The density of states near the Fermi level and maximum atomic spin moment of point defects in crystals that contain cobalt from calculation

For 6 point defects in crystals that contain cobalt, the density of states near the Fermi level and maximum atomic spin moment were computed at the HSEsol level with the unnamed plane-wave code. The values are given in the table. The geometries were taken from an earlier relaxation with r2SCAN.

```
crystal      crystal structure                                      defect  DOS within 0.4 eV of the Fermi level (states/eV per atom)  max. spin moment of an atom (μB)
Al6Co3NiRu2               Pmmm                  Ga-doped, cell of 24 atoms                                                      0.265                             1.223
TaAlCo2                Heusler  close pair of Ir dopants, cell of 32 atoms                                                      0.147                             1.470
In2CoAu2                  P3m1                  Li-doped, cell of 30 atoms                                                      0.249                             2.040
Co                         fcc                  Cd-doped, cell of 27 atoms                                                      0.310                             2.045
AlFeCo2                Heusler                  Ga-doped, cell of 32 atoms                                                      0.420                             3.163
MnCo2Si                Heusler                  Ga-doped, cell of 32 atoms                                                      0.321                             3.459
```

Among these crystals, the maximum atomic spin moment was largest for Ga-doped MnCo2Si, with 3.459 μB, and smallest for Ga-doped Al6Co3NiRu2, with 1.223 μB. The data showed a general tendency for the maximum atomic spin moment to be larger where the density of states near the Fermi level was higher. Against this tendency, the density of states near the Fermi level of Ga-doped Al6Co3NiRu2 (0.265 states/eV per atom) exceeded that of TaAlCo2 (close pair of Ir dopants) (0.147 states/eV per atom), while the maximum atomic spin moment of Ga-doped Al6Co3NiRu2, at 1.223 μB, was smaller than that of TaAlCo2 (close pair of Ir dopants), at 1.470 μB.